# The density of states near the Fermi level and net spin moment per atom of crystals of space group R3m

For each of 6 crystals of space group R3m, the table gives the density of states near the Fermi level and net spin moment per atom, computed with r2SCAN using the unnamed code.

| crystal | DOS within 0.2 eV of the Fermi level (states/eV per atom) | net moment per atom (μB) |
|---|---|---|
| ZrVSiC | 0.48 | 0.19 |
| Ni3Ag4Ir | 0.75 | 0.33 |
| CoNi3Cu4 | 0.70 | 0.45 |
| CoNi2Cu2 | 0.80 | 0.59 |
| Ni4PdPt2 | 0.74 | 0.62 |
| Fe4CoNi3 | 0.86 | 1.89 |

No crystal in the table has a density of states near the Fermi level above that of Fe4CoNi3, which comes to 0.86 states/eV per atom, and none falls below that of ZrVSiC, at 0.48 states/eV per atom. Where the density of states near the Fermi level is higher, the net spin moment per atom is usually larger as well. One pair that breaks the pattern is Ni3Ag4Ir and CoNi3Cu4. Although Ni3Ag4Ir has a higher density of states near the Fermi level (0.75 states/eV per atom, compared with 0.70 states/eV per atom for CoNi3Cu4), its net spin moment per atom is smaller (0.33 μB, compared with 0.45 μB). Averaged over the 3 crystals that contain cobalt, the density of states near the Fermi level is 0.79 states/eV per atom. For the others, it is 0.66 states/eV per atom.